For 13 point defects in crystals that contain nitrogen, the outward shift of the neighbours and gap between filled and empty levels were calculated with r2SCAN using VASP 6.6.1, and the results are collected in the following table.

```
crystal     crystal structure                                                     defect  mean outward shift of neighbours (Å)  gap between filled and empty levels (eV)
Sc2AlIn3N6                 Pm  N vacancy (next to 1 Al, 3 In and 2 Sc), cell of 23 atoms                                 0.007                                     0.000
Y2Sc2AlN5                  Cm           Al-on-Y antisite (site 1 of 2), cell of 30 atoms                                −0.101                                     1.031
Si3N4                  P6_3/m                  N vacancy (site 1 of 2), cell of 27 atoms                                −0.078                                     0.000
Al2InN3                Cmc2_1          In-on-Al antisite (site 1 of 2), cell of 24 atoms                                 0.184                                     1.909
InN               zinc blende                                N vacancy, cell of 31 atoms                                −0.040                                     0.000
YN                  rock salt                                N vacancy, cell of 31 atoms                                 0.077                                     0.000
B2PN                      R3m                                P vacancy, cell of 51 atoms                                −0.215                                     1.240
Y2Sc3N5                  C2/m           N-on-Sc antisite (site 2 of 2), cell of 30 atoms                                 0.153                                     0.637
Y2ScAlN4                  R3m                               Sc vacancy, cell of 31 atoms                                 0.122                                     0.000
Ti5SiN8                   I-4                 Ti vacancy (site 1 of 2), cell of 27 atoms                                 0.100                                     0.136
YScAl2N4                 P2/m                         Al-on-Y antisite, cell of 32 atoms                                −0.160                                     1.408
Si3Ge3N8                   Pm                 Si vacancy (site 1 of 3), cell of 27 atoms                                 0.376                                     0.592
Sn3N4                   Fd-3m                                N vacancy, cell of 27 atoms                                −0.003                                     0.000
```

Within this set, the gap between filled and empty levels and the outward shift of the neighbours do not follow each other in any clear way.